## Band gaps of crystals that contain oxygen

The table holds band gaps for 12 crystals that contain oxygen. The values come from PBE calculations run in GPAW 26.7.0. All calculations use structures relaxed earlier with PBEsol. The formula alone determines the mean atomic mass given in the table. As a rule, PBE yields band gaps below the measured ones.

```
crystal             mean atomic mass (u)  band gap (eV)
ZrTiO4 (P2/c)                      33.85            2.7
TaSnPb2O6 (P4/mmm)                 81.01            0.0
ScBiO3 (R3m)                       60.39            2.9
La2AlFeO6 (P4/mmm)                 45.66            0.0
Zn3CdSn2O8 (Pm)                    48.14            0.7
WMoO5 (Fmm2)                       51.40            0.0
Sr5CaGeSnO2 (Amm2)                 70.15            0.0
TiGeO4 (Cmmm)                      30.75            1.3
MgCdHg4O6 (P3m1)                   86.26            0.0
CrIn6O12 (R-3)                     49.10            0.9
Y2O3 (P-3m1)                       45.16            4.2
TiSiO4 (I-4)                       23.32            4.0
```

Nearly equal mean atomic mass does not mean nearly equal band gap. For La2AlFeO6 and Y2O3 the mean atomic mass is 45.66 u and 45.16 u, the band gap 0.0 eV and 4.2 eV. Where the mean atomic mass is higher, the band gap is mostly smaller. ScBiO3 and La2AlFeO6 do not fit. The mean atomic mass is higher for ScBiO3 (60.39 u against 45.66 u), while the band gap of ScBiO3 is larger (2.9 eV against 0.0 eV). The trend fails for Y2O3 and TiGeO4 as well: although Y2O3 has the higher mean atomic mass of the two (45.16 u, compared with 30.75 u for TiGeO4), its band gap of 4.2 eV is larger than the 1.3 eV of TiGeO4.